**Volume per atom, density, maximum zone-centre phonon frequency without LO shift and minimum optical phonon frequency of crystals that contain oxygen**

MACE-MPA-0 calculations in MACE 0.3.16 gave the volume per atom, density, maximum zone-centre phonon frequency without LO shift and minimum optical phonon frequency listed here for 7 crystals that contain oxygen.

```
crystal,structure,volume per atom (Å³),density (g/cm³),"max. phonon at Γ, no LO shift (cm⁻¹)",min. optical phonon at Γ (cm⁻¹)
Y2Ti4O9,R3,11.36,5.003,465.58,-52
Y3TiO6,Cm,14.26,4.782,549.40,85
Hf3Ti2O10,I4/mmm,10.32,8.489,679.94,-125
Mg2GeSe2O2,Cm,21.12,3.495,694.89,20
SrCaTiPbO6,I-4,13.33,5.963,714.49,-128
YNbO4,C2/m,15.89,4.281,818.92,-42
TiSi2GeO8,P3m1,19.92,2.117,1121.17,-179
```

In most cases, a crystal with a higher density has a smaller volume per atom. Mg2GeSe2O2 goes against this: its density is higher than that of TiSi2GeO8 (3.495 g/cm³ against 2.117 g/cm³), yet its volume per atom is larger (21.12 Å³ against 19.92 Å³). Although the volume per atom of Mg2GeSe2O2 is larger, its mean atomic mass of 44.45 u against 25.39 u for TiSi2GeO8 more than makes up for it, so Mg2GeSe2O2 is the denser of the two. The volume per atom ranges from 10.32 Å³ for Hf3Ti2O10 to 21.12 Å³ for Mg2GeSe2O2. In this table a negative frequency denotes an imaginary mode. Its presence means the structure is unstable as given. Calculations of this kind do not show whether all of these crystals can be made, and some exist only on paper.